Point defects in crystals that contain nitrogen: maximum shift of a host atom and defect formation energy

UPET calculations with PET-OMat-S gave the maximum shift of a host atom and defect formation energy of the 11 point defects in crystals that contain nitrogen tabulated below.

| crystal | crystal structure | defect | max. shift of a host atom (Å) | defect formation energy (eV) |
|---|---|---|---|---|
| TiVCN | R3m | C vacancy, cell of 27 atoms | 0.16 | 0.2 |
| HfSi3Ge2N8 | C2 | Si vacancy (site 1 of 2), cell of 27 atoms | 1.75 | 6.0 |
| Hf5SiN8 | F-43m | Si-on-N antisite (next to 4 Hf), cell of 28 atoms | 1.18 | 5.1 |
| ScAlGaN3 | P3m1 | Al vacancy (site 2 of 2), cell of 35 atoms | 1.64 | 7.3 |
| AlGa4InN6 | P3m1 | Al-on-Ga antisite (site 1 of 4), cell of 36 atoms | 0.06 | -1.8 |
| GaInN2 | P3m1 | Ga-on-In antisite (site 3 of 3), cell of 36 atoms | 0.19 | -1.3 |
| YSc5N6 | C2/m | Sc vacancy (site 1 of 3), cell of 23 atoms | 0.19 | 8.9 |
| Sc6InN7 | R-3m | N vacancy (site 3 of 4), cell of 41 atoms | 0.10 | 3.5 |
| Y6AlInN8 | C2/m | Li interstitial, cell of 33 atoms | 0.26 | 2.5 |
| Al3Ga2In3N8 | P3m1 | N vacancy (next to 1 Ga and 3 In), cell of 47 atoms | 0.17 | 0.7 |
| Si5GeN8 | Pm | Kr interstitial, cell of 29 atoms | 0.20 | 4.3 |

Of these crystals, the Sc vacancy in YSc5N6 has the highest defect formation energy, at 8.9 eV, and the Al-on-Ga antisite in AlGa4InN6 the lowest defect formation energy, at -1.8 eV. As a rule, the defect formation energy is higher where the maximum shift of a host atom is larger. The Ga-on-In antisite in GaInN2 is an exception: its maximum shift of a host atom is larger than that of the N vacancy in Sc6InN7 (0.19 Å against 0.10 Å), yet its defect formation energy is lower (-1.3 eV against 3.5 eV). The Si-on-N antisite in Hf5SiN8 is also an exception: its maximum shift of a host atom is larger than that of the Sc vacancy in YSc5N6 (1.18 Å against 0.19 Å), yet its defect formation energy, 5.1 eV, is lower than the 8.9 eV of the Sc vacancy in YSc5N6.

All defects are neutral. Their energies are for atoms exchanged with the pure elements.